### Calculated shear modulus, elastic constant C12 and elastic constant C11 of crystals that contain aluminium

Calculations with optB88-vdW in SIESTA 5.4.2 were carried out for 11 crystals that contain aluminium. The resulting shear modulus, elastic constant C12 and elastic constant C11 are summarized in the table.

| crystal | shear modulus (GPa) | C12 (GPa) | C11 (GPa) |
|---|---|---|---|
| Al3BiSb2 (I-4m2) | 26.7 | 18 | 86.3 |
| AlSb (zinc blende) | 28.8 | 36 | 75.3 |
| Al3Sb2As (I-4m2) | 31.8 | 21 | 103.6 |
| Al3Rh (Cu3Au type) | 38.6 | 96 | 196.1 |
| YAlN2 (P3m1) | 40.2 | 81 | 192.3 |
| AlF3 (R-3c) | 66.5 | −39 | 112.5 |
| AlBP2 (R3m) | 70.8 | 44 | 188.3 |
| AlRu (CsCl type) | 101.8 | 141 | 303.9 |
| AlCo (CsCl type) | 104.2 | 130 | 268.8 |
| YScAlN3 (P3m1) | 117.8 | 121 | 354.8 |
| ScAlInN3 (P3m1) | 118.3 | 121 | 375.9 |

In most cases, the elastic constant C11 is higher where the shear modulus is higher. Counter to the trend, AlF3 shows an elastic constant C11 of 112.5 GPa, which is lower than the 196.1 GPa found for Al3Rh, even though AlF3 has the higher shear modulus (66.5 GPa against 38.6 GPa). For the remaining crystals the mean elastic constant C11 is 249.1 GPa, whereas for the 3 crystals that contain antimony it is 88.4 GPa.